## Calculated values of minimum direct gap and mean nearest-neighbour distance for films with (110) faces

The following table reports calculated minimum direct gap and mean nearest-neighbour distance for 21 films with (110) faces, obtained with r2SCAN in VASP 6.6.1.

| crystal | crystal structure | film | minimum direct gap (eV) | mean nearest-neighbour distance (Å) |
|---|---|---|---|---|
| Li2SiO3(110) | Cmc2_1 | 9.3 Å | 5.0 | 1.69 |
| BN(110) | zinc blende | 15.3 Å | 3.7 | 1.54 |
| Ta2O5(110) | C2/c | 9.1 Å | 3.5 | 1.89 |
| LiGaSe2(110) | I-42d | 4.2 Å | 3.1 | 2.47 |
| MgO(110) | rock salt | 10.4 Å | 2.7 | 2.04 |
| CdZnS2(110) | I-42d | 7.9 Å | 2.5 | 2.34 |
| CaC2(110) | I4/mmm | 8.1 Å | 2.4 | 1.70 |
| SrC2(110) | I4/mmm | 14.6 Å | 2.3 | 1.76 |
| Ba2CaMoO6(110) | Fm-3m | 8.8 Å | 2.2 | 2.12 |
| ScN(110) | zinc blende | 10.3 Å | 2.2 | 2.06 |
| CuBr(110) | zinc blende | 4.0 Å | 1.8 | 2.35 |
| CdSe(110) | – | 9 Å, Se at the surface | 1.8 | 2.61 |
| ScAlN2(110) | P4/mmm | 10.7 Å | 1.7 | 2.08 |
| Cs2PtBr6(110) | Fm-3m | 15.6 Å | 1.6 | 2.77 |
| GaSb(110) | zinc blende | 4.4 Å | 1.5 | 2.61 |
| Ga2GeS(110) | I-42d | 7.9 Å | 1.4 | 2.39 |
| MgTe2(110) | Pa-3 | 9.9 Å | 1.3 | 2.81 |
| PbTe(110) | rock salt | 9.1 Å | 1.3 | 3.06 |
| InSb(110) | zinc blende | 9.4 Å | 1.1 | 2.83 |
| InAs(110) | zinc blende | 10.8 Å | 1.0 | 2.63 |
| CdO(110) | zinc blende | 10.8 Å | 0.7 | 2.16 |

The largest mean nearest-neighbour distance in the table belongs to PbTe(110) (3.06 Å) and the smallest mean nearest-neighbour distance to BN(110) (1.54 Å). In general, the minimum direct gap decreases as the mean nearest-neighbour distance increases, so that a larger mean nearest-neighbour distance mostly goes with a smaller minimum direct gap. This trend is not without exceptions. Cs2PtBr6(110) has a larger mean nearest-neighbour distance than CdO(110) (2.77 Å against 2.16 Å), yet its minimum direct gap is larger (1.6 eV against 0.7 eV). The same kind of exception also holds for LiGaSe2(110) and ScAlN2(110), where the mean nearest-neighbour distance of LiGaSe2(110) (2.47 Å) is larger than that of ScAlN2(110) (2.08 Å), although the minimum direct gap of LiGaSe2(110) (3.1 eV) is larger than the 1.7 eV of ScAlN2(110). Li2SiO3(110) and CaC2(110) have nearly the same mean nearest-neighbour distance (1.69 Å and 1.70 Å) but clearly different values of the minimum direct gap (5.0 eV and 2.4 eV).